Outward shift of the neighbours and maximum shift of a host atom of aluminium vacancies in crystals that contain nitrogen

For 17 aluminium vacancies in crystals that contain nitrogen, this entry gives outward shift of the neighbours and maximum shift of a host atom as obtained from MACE-MPA-0 calculations in MACE.

| crystal | crystal structure | defect | mean outward shift of neighbours (Å) | max. shift of a host atom (Å) |
|---|---|---|---|---|
| Al4GaN5 | C2/m | Al vacancy (site 2 of 2), cell of 29 atoms | 0.149 | 0.2 |
| Al2GaN3 | Cmc2_1 | Al vacancy (site 1 of 2), cell of 47 atoms | 0.233 | 0.2 |
| ScAl3Ga4N8 | Pm | Al vacancy (site 3 of 3), cell of 31 atoms | 0.319 | 0.5 |
| YScAlN3 | Pm | Al vacancy (6-fold site), cell of 23 atoms | 0.146 | 0.3 |
| Al2B3N5 | R3m | Al vacancy (site 2 of 2), cell of 39 atoms | 0.050 | 0.2 |
| Al3InN4 | P3m1 | Al vacancy (site 1 of 3), cell of 31 atoms | 0.231 | 0.2 |
| ScAlN2 | P4/mmm | Al vacancy, cell of 31 atoms | 0.213 | 0.2 |
| Zr2AlN | P6_3/mmc | Al vacancy, cell of 31 atoms | -0.012 | 0.1 |
| Al5BN6 | R3 | Al vacancy (site 2 of 3), cell of 47 atoms | 0.137 | 0.2 |
| AlIn2N3 | P3m1 | Al vacancy, cell of 23 atoms | 0.351 | 0.5 |
| La3Al3N2O6 | Cm | Al vacancy (4-fold site), cell of 27 atoms | 0.506 | 0.9 |
| ScAl2InN4 | P3m1 | Al vacancy (site 2 of 2), cell of 31 atoms | 0.337 | 0.4 |
| Sc3Al2InN6 | C2 | Al vacancy (site 2 of 2), cell of 35 atoms | 0.185 | 0.2 |
| Hf6Al2CN | C2/m | Al vacancy, cell of 29 atoms | -0.030 | 0.1 |
| Al4PN3 | P3m1 | Al vacancy (site 4 of 4), cell of 31 atoms | 0.231 | 0.5 |
| InAlN2 | I-42d | Al vacancy, cell of 31 atoms | 0.222 | 0.2 |
| Al4GaInN6 | Cm | Al vacancy (site 4 of 4), cell of 35 atoms | 0.225 | 0.3 |

Of the crystals listed, the Al vacancy in La3Al3N2O6 has the largest outward shift of the neighbours, 0.506 Å, and the Al vacancy in Hf6Al2CN the smallest, -0.030 Å. The maximum shift of a host atom and the outward shift of the neighbours mostly rise together in this table. Against the trend, the Al vacancy in YScAlN3 combines a larger maximum shift of a host atom than the Al vacancy in Al2GaN3 (0.3 Å versus 0.2 Å) with a smaller outward shift of the neighbours (0.146 Å versus 0.233 Å).